This table holds calculated effective electron mass and band gap for 7 single layers. I ran the calculations in VASP 6.6.1 at the rev-vdW-DF2 level.

| crystal | electron mass (mₑ) | band gap (eV) |
|---|---|---|
| B2O3 | 0.65 | 5.321 |
| AsPO4 | 1.67 | 4.266 |
| CdH2O2 | 0.44 | 2.125 |
| Ga4Se3S | 0.18 | 1.993 |
| BiTeCl | 0.15 | 1.784 |
| In6Se5S | 0.19 | 1.518 |
| SnPbTe2 | 0.10 | 0.914 |

No crystal here has a band gap above that of B2O3 (5.321 eV) or below that of SnPbTe2 (0.914 eV). I find that a larger effective electron mass usually goes with a larger band gap here.

One deviation concerns AsPO4 and B2O3: with 1.67 mₑ against 0.65 mₑ, AsPO4 has the larger effective electron mass, yet its band gap, 4.266 eV, is smaller than the 5.321 eV of B2O3. I split the table into the 3 crystals that contain oxygen and the others. The mean band gap is 3.904 eV for the first group and 1.552 eV for the second.